Here are calculated shear modulus and elastic constant C12 for 8 crystals of space group I-4m2 that contain nitrogen. The calculations were done with PET-OMat-S in UPET.

```
crystal     shear modulus (GPa)  C12 (GPa)
Ti2Ru2CN                  81.92      131.6
Hf4CN2                   132.12      125.6
Sc5Al2InN8                54.07       77.2
Al5In2N7                  93.24       49.6
Al3P2N                    60.08       47.1
Al3As2N                   54.80       41.9
In3As2N                   28.45       29.0
Ga3As2N                   48.31       26.3
```

On the whole, shear modulus rises with elastic constant C12 in this table, with some exceptions. One exception is Sc5Al2InN8: its elastic constant C12 is higher than that of Al3P2N (77.2 GPa against 47.1 GPa), yet its shear modulus is lower (54.07 GPa against 60.08 GPa).

Shear modulus ranges from 28.45 GPa for In3As2N up to 132.12 GPa for Hf4CN2. Down the group, the shear modulus falls each time: Al3As2N 54.80 GPa, Ga3As2N 48.31 GPa, In3As2N 28.45 GPa. Mean shear modulus: 43.85 GPa for the 3 crystals that contain arsenic, 84.29 GPa for all others.